Calculated elastic constant C13, bulk modulus and formation energy for 9 crystals of space group R3m follow. Method: PET-OMat-S, program: UPET.

```json
[
  {"crystal": "Y2ZnP2Br2", "C13 (GPa)": 19, "bulk modulus (GPa)": 34, "formation energy (eV/atom)": -1.19},
  {"crystal": "HfVN2", "C13 (GPa)": 100, "bulk modulus (GPa)": 176, "formation energy (eV/atom)": -1.17},
  {"crystal": "LiAlS2", "C13 (GPa)": 16, "bulk modulus (GPa)": 38, "formation energy (eV/atom)": -1.16},
  {"crystal": "TiCoPd3Si10", "C13 (GPa)": 97, "bulk modulus (GPa)": 124, "formation energy (eV/atom)": -0.28},
  {"crystal": "GaBAsN", "C13 (GPa)": 38, "bulk modulus (GPa)": 129, "formation energy (eV/atom)": -0.27},
  {"crystal": "Al5Ga3B2As10", "C13 (GPa)": 34, "bulk modulus (GPa)": 70, "formation energy (eV/atom)": -0.21},
  {"crystal": "Ga2In2Sb3As", "C13 (GPa)": 22, "bulk modulus (GPa)": 42, "formation energy (eV/atom)": -0.15},
  {"crystal": "Hg5Te2S3", "C13 (GPa)": 27, "bulk modulus (GPa)": 40, "formation energy (eV/atom)": -0.10},
  {"crystal": "ZnGeN2", "C13 (GPa)": 67, "bulk modulus (GPa)": 142, "formation energy (eV/atom)": -0.07}
]
```

A higher bulk modulus generally goes with a higher elastic constant C13, though not in every case. An exception: LiAlS2 has a higher bulk modulus than Y2ZnP2Br2 (38 GPa, 34 GPa), while its elastic constant C13 of 16 GPa is lower than the 19 GPa of Y2ZnP2Br2. Of all entries, HfVN2 shows the highest elastic constant C13 (100 GPa) and LiAlS2 the lowest (16 GPa).